The table below lists change in volume per atom and distance to the site's neighbours for 9 point defects in crystals that contain arsenic. All values were calculated with PBE in VASP 6.6.1.

```
crystal      crystal structure                      defect  change in volume (%)  mean distance to neighbours (Å)
Al4InAs2P3                 R3m  Ge-doped, cell of 30 atoms                   1.1                            2.487
Al3Ga3As2P4               Pmm2  Ge-doped, cell of 24 atoms                   0.3                            2.481
Ga3AlAs4                  Amm2  Bi-doped, cell of 32 atoms                   2.2                            2.682
Fe2As                   P4/nmm                      25% Ge                   0.1                            2.504
AlGa3AsN3                 P3m1   C-doped, cell of 32 atoms                  −0.4                            1.981
In6AsP5                     Cm   S-doped, cell of 24 atoms                   1.6                            2.683
Al2SbAs                  P-4m2  Ge-doped, cell of 32 atoms                   0.2                            2.501
GaInAsP                    R3m                      25% Cd                   2.4                            2.595
Al2AsP                     R3m   S-doped, cell of 28 atoms                  −1.5                            2.445
```

Sorting by distance to the site's neighbours roughly sorts by change in volume per atom too. A larger distance to the site's neighbours mostly means a larger change in volume per atom. Compare Fe2As with 25% Ge and Ge-doped Al4InAs2P3. Distance to the site's neighbours: 2.504 Å and 2.487 Å. Change in volume per atom: 0.1 % and 1.1 %. So Fe2As with 25% Ge has the larger distance to the site's neighbours but the smaller change in volume per atom. The distance to the site's neighbours of S-doped In6AsP5 is the largest in the set (2.683 Å). The distance to the site's neighbours of C-doped AlGa3AsN3 is the smallest (1.981 Å).